## Table of minimum direct gap, mean nearest-neighbour distance and formation energy for crystals that contain lithium

The 12 crystals that contain lithium in the table are listed with their minimum direct gap, mean nearest-neighbour distance and formation energy. These were obtained from calculations with r2SCAN in VASP.

```
crystal,structure,minimum direct gap (eV),mean nearest-neighbour distance (Å),formation energy (eV/atom)
Li6AsPO8,P23,5.394,1.772,-2.269
LiVO3,R-3,2.912,1.793,-2.571
Li6PBrO5,F-43m,6.274,1.854,-2.391
LiNbO3,C2/c,4.123,1.936,-2.804
Li8SnPbO8,Amm2,2.353,1.947,-1.932
Li4BrN,R-3m,2.509,2.103,-0.960
Li2ClF,P4/mmm,7.295,2.291,-2.459
LiInSe2,P-4m2,1.711,2.551,-1.054
CsLiCl2,P4/nmm,6.129,2.678,-2.170
Cs2LiLuCl6,R-3m,5.877,2.770,-2.430
NaLi2LaBi2,P-3m1,1.202,2.988,-0.883
LiBiTe2,R-3m,1.463,3.077,-0.610
```

In most cases, a crystal whose formation energy is higher has a smaller minimum direct gap. Compare Li6PBrO5 with LiNbO3: the formation energy is -2.391 eV/atom and -2.804 eV/atom, so Li6PBrO5 has the higher formation energy. The minimum direct gap of Li6PBrO5 (6.274 eV) is nevertheless larger than that of LiNbO3 (4.123 eV). CsLiCl2 and LiVO3 deviate too: the higher formation energy belongs to CsLiCl2 (-2.170 eV/atom, against -2.571 eV/atom for LiVO3), but so does the larger minimum direct gap (6.129 eV, against 2.912 eV).